Here 11 elemental crystals are set side by side by their Fermi velocity and density of states near the Fermi level. Every value was computed with PBEsol using FLEUR. All values refer to crystal structures that were relaxed beforehand with r2SCAN.

```
crystal        mean Fermi velocity (×10⁵ m/s)  DOS within 0.2 eV of the Fermi level (states/eV per atom)
Sn (I4/mmm)                            14.830                                                        0.6
Sn (I4_1/amd)                          12.568                                                        0.5
La (fcc)                                3.918                                                        2.0
Nb (hcp)                                4.761                                                        1.4
Au (I4/mmm)                            13.515                                                        0.3
Nb (fcc)                                4.901                                                        1.5
Si (Pm-3m)                             13.330                                                        0.4
Au (R-3m)                              12.579                                                        0.3
Ti (fcc)                                3.358                                                        1.7
Sc (hcp)                                2.273                                                        2.0
Pd (P6_3/mmc)                           2.320                                                        2.2
```

There is a general trend linking the two properties. Crystals whose Fermi velocity is higher mostly have a density of states near the Fermi level that is lower. The comparison between Sn (I4/mmm) and Au (R-3m) breaks the pattern. The Fermi velocity is 14.830 ×10⁵ m/s for Sn (I4/mmm) and 12.579 ×10⁵ m/s for Au (R-3m), but the density of states near the Fermi level of Sn (I4/mmm), 0.6 states/eV per atom, is higher than the 0.3 states/eV per atom found for Au (R-3m).